## Calculated substitution energy and distance to the site's neighbours for gallium-doped crystals

The table lists the substitution energy and distance to the site's neighbours of 14 gallium-doped crystals, all calculated with r2SCAN in VASP 6.6.1.

```
crystal,crystal structure,defect,substitution energy (eV),mean distance to neighbours (Å)
MgZn2CdO4,Amm2,"Ga-doped, cell of 32 atoms",-1.570,1.88
MgZnO2,P3m1,"Ga-doped, cell of 36 atoms",0.425,1.89
TiSiC2,P6_3mc,"Ga-doped, cell of 32 atoms",2.158,2.04
ZrO2,P2_1/c,"Ga-doped, cell of 24 atoms",8.120,2.15
Sc3InN4,C2/m,"Ga-doped, cell of 32 atoms",-0.284,2.22
Cs2ReCl6,Fm-3m,"Ga-doped, cell of 36 atoms",-0.363,2.39
Si,Ia-3,"Ga-doped, cell of 32 atoms",0.421,2.44
AlInAsP,P3m1,"Ga-doped, cell of 36 atoms",0.421,2.46
Zn2SeS,P6_3mc,"Ga-doped, cell of 32 atoms",1.763,2.50
AlPd,CsCl type,"Ga-doped, cell of 32 atoms",0.698,2.66
Hg3Te2S,P3m1,"Ga-doped, cell of 24 atoms",-0.310,2.67
NaZnSb,P4/nmm,"Ga-doped, cell of 24 atoms",0.347,2.77
Al7Co,P2/m,"Ga-doped, cell of 32 atoms",0.105,2.83
Ge2SnTe2Se,P3m1,"Ga-doped, cell of 24 atoms",-0.233,2.89
```

Between substitution energy and distance to the site's neighbours the table reveals no consistent trend. With nearly equal substitution energy, 0.425 eV for Ga-doped MgZnO2 and 0.421 eV for Ga-doped Si, the two crystals differ clearly in distance to the site's neighbours: 1.89 Å against 2.44 Å. The largest distance to the site's neighbours belongs to Ga-doped Ge2SnTe2Se (2.89 Å) and the smallest to Ga-doped MgZn2CdO4 (1.88 Å). The defects are neutral, and their energies refer to atoms exchanged with the pure elements.